Crystals that contain silicon: minimum direct gaps

This entry covers 12 crystals that contain silicon. Their minimum direct gaps were calculated with HSE06@PBE, using GPAW 26.7.0. The geometries used here come from an earlier relaxation with PBEsol. The mean atomic mass needs no calculation. The formula fixes it.

```
crystal     structure  mean atomic mass (u)  minimum direct gap (eV)
SiO2           P6_322                 20.03                      7.4
Mg2SiGeO6          Cm                 24.53                      5.3
Y3Si6N11         P4bm                 29.47                      4.5
Ge2SiN4            Cc                 32.77                      4.2
Sr2SiCN4         C2/m                 33.92                      2.9
HfSi4GeN8         I-4                 33.97                      3.9
SiGeSn2O8        Cmmm                 38.84                      3.3
Si7Sn           I-42m                 39.41                      1.1
MgAg2SiO4         I-4                 41.52                      2.7
Tl2SiF6         Fm-3m                 61.20                      6.0
ZnCdSi2Se6         R3                 70.78                      1.3
MoSiSn         P3_212                 80.92                      0.8
```

SiO2 has the largest minimum direct gap in the table, at 7.4 eV. MoSiSn has the smallest, at 0.8 eV. A larger minimum direct gap usually goes with a lower mean atomic mass here. This is a tendency, not a strict rule.

Tl2SiF6 and Sr2SiCN4 do not fit the tendency. The minimum direct gap is 6.0 eV for Tl2SiF6 and 2.9 eV for Sr2SiCN4. The mean atomic mass is 61.20 u for Tl2SiF6 and 33.92 u for Sr2SiCN4, so the mean atomic mass of Tl2SiF6 is higher. Averaged over the 3 crystals that contain tin, the minimum direct gap is 1.7 eV. Averaged over all others, it is 4.2 eV.